**Crystals that contain thallium, calculated effective electron mass and effective hole mass**

The table lists the effective electron mass and effective hole mass of 9 crystals that contain thallium, calculated with r2SCAN in the unnamed plane-wave code.

```
crystal             electron mass (mₑ)  hole mass (mₑ)
YTlO3 (R32)                       0.29           1.925
TlBiO3 (Pbcm)                     0.44           1.337
Al2TlAgF8 (I4/mmm)                1.47           1.241
InTl3S4 (I422)                    0.29           0.544
Tl2SeS (Ima2)                     0.27           0.517
Tl4Se3S (Fmm2)                    0.24           0.495
ZnInTlO4 (R3m)                    0.12           0.473
TlAgTe (Cmcm)                     0.13           0.396
AlTlAsP (Pmm2)                    0.05           0.101
```

The effective electron mass and the effective hole mass tend to increase together across the table. Although Al2TlAgF8 has a larger effective electron mass than YTlO3 (1.47 mₑ and 0.29 mₑ), its effective hole mass of 1.241 mₑ is smaller than the 1.925 mₑ of YTlO3.